## Crystals of space group Cm, effective electron mass and minimum direct gap

Computed with PBEsol (VASP): effective electron mass and minimum direct gap for 17 crystals of space group Cm.

| crystal | electron mass (mₑ) | minimum direct gap (eV) |
|---|---|---|
| Cd7HgSe8 | 0.04 | 0.312 |
| Zn2CdHgTe4 | 0.04 | 0.390 |
| HfSiGeN4 | 0.23 | 0.415 |
| Cd5HgSe3S3 | 0.06 | 0.424 |
| Al5In3Sb4As2P2 | 0.12 | 0.455 |
| Mg2GeSnO6 | 0.26 | 0.566 |
| Ga2BiN3 | 0.45 | 0.752 |
| MgPb3Se2S2 | 0.22 | 1.024 |
| Al2InAs3 | 0.08 | 1.044 |
| Zn3HgS4 | 0.13 | 1.131 |
| Na3AgH4O4 | 0.41 | 1.225 |
| Zn3PbTe2Se2 | 0.18 | 1.234 |
| Al3InCd2O8 | 0.27 | 1.252 |
| YGaInN3 | 0.33 | 1.797 |
| AlGa2BiO6 | 0.81 | 2.548 |
| Sc2InBiO6 | 1.46 | 2.793 |
| SrHfTa2O8 | 1.02 | 3.475 |

The effective electron mass averages 0.91 mₑ over the 3 crystals that contain bismuth and 0.24 mₑ over the rest. A larger minimum direct gap usually goes with a larger effective electron mass. One exception is Al2InAs3. Its minimum direct gap is larger than that of HfSiGeN4 (1.044 eV vs 0.415 eV), but its effective electron mass is smaller (0.08 mₑ vs 0.23 mₑ). Zn3PbTe2Se2 is likewise an exception. Compared with Ga2BiN3, it has the larger minimum direct gap (1.234 eV against 0.752 eV), while its effective electron mass (0.18 mₑ) is smaller than that of Ga2BiN3 (0.45 mₑ).